The table summarizes the transverse speed of sound, elastic constant C44 and elastic constant C11 computed for 7 elemental crystals, using the rev-vdW-DF2 method as implemented in VASP.

```
crystal  structure  transverse speed of sound (km/s)  C44 (GPa)  C11 (GPa)
C         P6_3/mmc                              12.2        5.0    1056.75
C          diamond                              12.1      558.8    1051.95
W              bcc                               2.8      141.7     543.59
Be             hcp                               9.0      165.5     299.73
Ni             fcc                               3.3      131.8     284.72
Ag             fcc                               1.7       47.4     126.86
Sn         diamond                               1.9       26.1      56.67
```

A broad positive correlation between elastic constant C11 and transverse speed of sound is observed, with a higher elastic constant C11 mostly going together with a higher transverse speed of sound. One counterexample is found in W, whose elastic constant C11 is higher than that of Be (543.59 GPa against 299.73 GPa) while its transverse speed of sound is lower (2.8 km/s against 9.0 km/s). The transverse speeds of sound range from 1.7 km/s for Ag to 12.2 km/s for C (P6_3/mmc).